The table below gives calculated ionisation energy, minimum direct gap and electron affinity for 8 films that contain copper, obtained with r2SCAN+SOC as implemented in the unnamed plane-wave code. All structures were relaxed with r2SCAN in an earlier step, and were not relaxed again for these calculations.

```
crystal,crystal structure,film,ionisation energy (eV),minimum direct gap (eV),electron affinity (eV)
CuPbAsO4(010),P-1,11.4 Å,5.7,2.1,3.58
CuSiAsS(11-20),R3m,3.8 Å,5.5,1.5,4.03
CuGeAsSe(11-20),R3m,7.9 Å,5.1,0.6,4.76
Cu2GeS3(100),Imm2,3.7 Å,5.0,1.1,3.99
Cu2SiTe3(100),Imm2,4.2 Å,4.7,0.9,3.86
Cu2SnTe3(100),Imm2,4.3 Å,4.7,0.5,4.19
CuAsS(100),Pnma,11.3 Å,4.4,0.4,4.13
SrCuAs(11-20),P6_3/mmc,8.4 Å,3.5,0.8,2.67
```

Of the crystals listed, SrCuAs(11-20) has the lowest ionisation energy (3.5 eV) and CuPbAsO4(010) the highest (5.7 eV). Sorting the table by ionisation energy shows that the minimum direct gap is mostly larger where the ionisation energy is higher, though not in every case. CuGeAsSe(11-20) and Cu2SiTe3(100) go against this tendency. The ionisation energy of CuGeAsSe(11-20) is higher (5.1 eV compared with 4.7 eV), but its minimum direct gap, at 0.6 eV, is smaller than the 0.9 eV of Cu2SiTe3(100).